**Calculated maximum gap near the Fermi level and distance to the site's neighbours of boron-doped crystals**

For 18 boron-doped crystals, the maximum gap near the Fermi level and distance to the site's neighbours were calculated with GFN1-xTB, using tblite, and are collected in the table.

```
crystal,crystal structure,defect,max. gap near the Fermi level (eV),mean distance to neighbours (Å)
Si3Ge,R3m,"B-doped, +4.5% biaxial strain in the (0001) plane, cell of 28 atoms",0.23,2.2547
Ge,P4_32_12,"B-doped, cell of 24 atoms",0.56,2.2224
Si3Ge7,R3m,"B-doped, cell of 30 atoms",0.28,2.2123
Si4Ge5Sn,Cm,"B-doped, cell of 30 atoms",0.30,2.2101
SiGe,R3m,"B-doped, +2.4% biaxial strain in the (0001) plane, cell of 32 atoms",0.24,2.2096
SiGe5,Imm2,"B-doped, +1% biaxial strain in the (001) plane, cell of 30 atoms",0.21,2.1735
SiGe5C6,P31m,"B-doped, cell of 36 atoms",3.18,2.0499
GeC,P3m1,"B-doped, cell of 40 atoms",2.67,2.0491
Si7SnC8,Cm,"B-doped, cell of 32 atoms",1.70,2.0212
Si4GeC5,Cm,"B-doped, cell of 30 atoms",1.75,2.0102
SiC,wurtzite,"B-doped, +1.5% biaxial strain in the (0001) plane, cell of 36 atoms",2.24,2.0047
Si4SnC5,R3m,"B-doped, cell of 40 atoms",1.89,1.9725
Si5SnC6,Cm,"B-doped, cell of 36 atoms",2.48,1.7769
Ge3C5,P-43m,"B-doped, cell of 64 atoms",2.42,1.7538
Si3C5,P-43m,"B-doped, cell of 32 atoms",1.91,1.7511
SiC7,P-43m,"B-doped, cell of 32 atoms",3.75,1.7266
C,Ia-3,"B-doped, cell of 32 atoms",2.48,1.6277
GeC7,P-43m,"B-doped, cell of 64 atoms",4.62,1.6156
```

The largest maximum gap near the Fermi level in the table is found for B-doped GeC7 (4.62 eV), the smallest for B-doped SiGe5 (0.21 eV). Crystals with a larger distance to the site's neighbours mostly have a smaller maximum gap near the Fermi level. One exception is given by B-doped SiGe5C6 and B-doped Si3C5, with values of distance to the site's neighbours of 2.0499 Å and 1.7511 Å and values of maximum gap near the Fermi level of 3.18 eV and 1.91 eV. Here the crystal with the larger distance to the site's neighbours, B-doped SiGe5C6, has the larger maximum gap near the Fermi level.